Each row is one of 10 crystals of space group I4_1/a, with its calculated volume per atom and lattice parameter c. The method was SevenNet-0+D3(BJ), and the program was SevenNet.

| crystal | volume per atom (Å³) | c (Å) |
|---|---|---|
| BaWS4 | 27.46 | 15.655 |
| ZrHfSe4 | 23.03 | 13.125 |
| ZrHfS4 | 20.08 | 12.604 |
| LiLuF4 | 11.45 | 10.484 |
| ZrHfO4 | 11.26 | 10.423 |
| GeSnO4 | 10.64 | 10.749 |
| HfGeO4 | 10.37 | 10.508 |
| ZrSiO4 | 9.96 | 10.548 |
| SnSiO4 | 9.91 | 10.654 |
| HfSiO4 | 9.69 | 10.408 |

The lattice parameter c of BaWS4 is the largest here, at 15.655 Å. That of HfSiO4 is the smallest, at 10.408 Å. Lattice parameter c and volume per atom go together, as a rule. A larger lattice parameter c mostly comes with a larger volume per atom. Compare SnSiO4 with ZrHfO4. The lattice parameter c is 10.654 Å for SnSiO4 and 10.423 Å for ZrHfO4. The volume per atom is 9.91 Å³ and 11.26 Å³. So SnSiO4 has the larger lattice parameter c and yet the smaller volume per atom. The crystals that contain oxygen, 6 of them, have a mean lattice parameter c of 10.548 Å. For those that do not, it is 12.967 Å. Replacing one element by the next in its group gives ZrHfO4 10.423 Å, ZrHfS4 12.604 Å, ZrHfSe4 13.125 Å. The lattice parameter c increases each time.